Listed below are 7 point defects in crystals that contain tantalum. For each, the change in volume per atom and distance to the site's neighbours were calculated with PET-MAD-S 1.6, using UPET 0.3.1.

| crystal | crystal structure | defect | change in volume (%) | mean distance to neighbours (Å) |
|---|---|---|---|---|
| Ta | bcc | 6.25% Y | 2.7 | 2.980 |
| TaN | WC type | C-doped, cell of 36 atoms | 0.4 | 2.216 |
| TaNbW2 | P2/m | 25% Zr | 1.2 | 2.842 |
| Ta2NbN3 | P-6 | W-doped, cell of 36 atoms | -0.4 | 2.002 |
| ZrTaC2 | R-3m | Ti-doped, cell of 28 atoms | -0.6 | 2.238 |
| TaNbP2 | Imm2 | 20% Hf | 1.2 | 2.582 |
| ScTaNb2Re2 | Imm2 | 25% Zr | 1.8 | 2.731 |

Ta with 6.25% Y has the largest change in volume per atom, with 2.7 %. Ti-doped ZrTaC2 has the smallest, with -0.6 %. A larger distance to the site's neighbours tends to go with a larger change in volume per atom. The rule does not hold for every pair. TaNbW2 with 25% Zr and ScTaNb2Re2 with 25% Zr go against this tendency. TaNbW2 with 25% Zr has the larger distance to the site's neighbours of the two (2.842 Å against 2.731 Å). Yet its change in volume per atom is smaller (1.2 % against 1.8 %).